# A table of tin-doped crystals and their change in volume per atom and substitution energy

MACE was used to compute the change in volume per atom and substitution energy of 16 tin-doped crystals with MACE-MPA-0. The table collects the results.

| crystal | crystal structure | defect | change in volume (%) | substitution energy (eV) |
|---|---|---|---|---|
| BN | zinc blende | Sn-doped, cell of 54 atoms | 4.4 | 10.6 |
| Ti2CN | P4/mmm | Sn-doped, cell of 32 atoms | 1.6 | 5.9 |
| ZrTiN2 | R-3m | Sn-doped, cell of 28 atoms | 2.3 | 5.9 |
| SiO2 | P4_2/mnm | Sn-doped, cell of 48 atoms | 3.2 | 4.7 |
| Ti2NbN3 | I4/mmm | Sn-doped, cell of 30 atoms | 1.5 | 4.5 |
| WSiGe | Cmcm | Sn-doped, cell of 36 atoms | 1.8 | 1.8 |
| Ca3SbN | Pm-3m | Sn-doped, cell of 35 atoms | 0.9 | 1.4 |
| GaAs | I-4m2 | Sn-doped, −3% biaxial strain in the (001) plane, cell of 32 atoms | 1.2 | 1.3 |
| ZrAl3 | I4/mmm | Sn-doped, cell of 32 atoms | 1.3 | 0.9 |
| Al2InSb3 | Cm | Sn-doped, cell of 24 atoms | 1.7 | 0.6 |
| Nb2GaC | P6_3/mmc | Sn-doped, cell of 32 atoms | 1.1 | 0.5 |
| Zr3Nb2Ga3 | P6_3/mcm | Sn-doped, cell of 32 atoms | 1.4 | 0.2 |
| InTe | rock salt | Sn-doped, cell of 32 atoms | 0.3 | 0.1 |
| BaIn9Ir2 | P6/mmm | Sn-doped, cell of 24 atoms | 0.4 | 0.0 |
| Li3TlTe3 | Pm-3m | Sn-doped, cell of 56 atoms | −0.4 | −0.6 |
| Zr5Pb3 | P6_3/mcm | Sn-doped, cell of 32 atoms | −0.3 | −0.8 |

There is a clear trend. A higher substitution energy tends to come with a larger change in volume per atom. A few crystals may break it. Sn-doped Ca3SbN and Sn-doped Zr3Nb2Ga3 go against the trend. The substitution energy is 1.4 eV for Sn-doped Ca3SbN and 0.2 eV for Sn-doped Zr3Nb2Ga3. But the change in volume per atom is 0.9 % for Sn-doped Ca3SbN and 1.4 % for Sn-doped Zr3Nb2Ga3, so it is smaller for Sn-doped Ca3SbN. Split the table in two. The 5 crystals that contain nitrogen average 2.1 % in change in volume per atom, the rest 1.1 %. All defects here carry no charge. Their energies assume that atoms are exchanged with the pure elements.